### C-axis Drude plasma energy and formation energy of crystals of space group R32

The c-axis Drude plasma energy and formation energy of 10 crystals of space group R32 were calculated with the unnamed plane-wave code at the r2SCAN level and are collected in the table.

```
crystal  c-axis Drude plasma energy (eV)  formation energy (eV/atom)
InCu5                               8.64                        0.03
PtRu5                               6.62                        0.01
IrRu5                               8.65                       -0.04
InAg5                               7.57                       -0.04
InAu5                               7.75                       -0.10
Al5W                                4.52                       -0.17
TaAl5                               4.24                       -0.21
Al5Mo                               4.47                       -0.26
VW2N3                               6.58                       -0.64
VMo2N3                              6.53                       -0.75
```

The formation energy generally follows the c-axis Drude plasma energy: where one is higher, the other is usually higher. One exception is VMo2N3, whose c-axis Drude plasma energy of 6.53 eV is higher than the 4.24 eV of TaAl5, whilst its formation energy, -0.75 eV/atom, is lower than -0.21 eV/atom. The highest formation energy belongs to InCu5 (0.03 eV/atom), the lowest formation energy to VMo2N3 (-0.75 eV/atom). Splitting the table, the 3 crystals that contain indium give a mean formation energy of -0.04 eV/atom, the remainder -0.29 eV/atom.